Computed density of states near the Fermi level and mean nearest-neighbour distance of films with (010) faces

I calculated density of states near the Fermi level and mean nearest-neighbour distance for 7 films with (010) faces with PBEsol, using the unnamed plane-wave code. The results are collected in the table below.

```
crystal,crystal structure,film,DOS within 0.2 eV of the Fermi level (states/eV per atom),mean nearest-neighbour distance (Å)
ZrTiNbN3(010),Imm2,4.4 Å,0.5,2.137
CoNi2PtSi4(010),–,"12 Å, Pt at the surface",0.4,2.280
CoCuSi2(010),–,"11 Å, Cu at the surface",0.5,2.283
Fe3CoNiPd(010),Amm2,3.6 Å,1.1,2.394
ZrTiSi4(010),Amm2,5.4 Å,0.8,2.507
TaNb(010),Cmmm,9.3 Å,1.3,2.754
Th3ScSi2Ge2(010),–,"12 Å, Sc at the surface",0.9,2.808
```

Sorting by density of states near the Fermi level shows a tendency: the crystals with a higher density of states near the Fermi level mostly have a larger mean nearest-neighbour distance. ZrTiNbN3(010) and CoNi2PtSi4(010) are an exception. ZrTiNbN3(010) has the higher density of states near the Fermi level (0.5 states/eV per atom against 0.4 states/eV per atom). Yet its mean nearest-neighbour distance is smaller, at 2.137 Å against 2.280 Å. The largest value of mean nearest-neighbour distance in this set, 2.808 Å, is that of Th3ScSi2Ge2(010). The smallest, 2.137 Å, is that of ZrTiNbN3(010).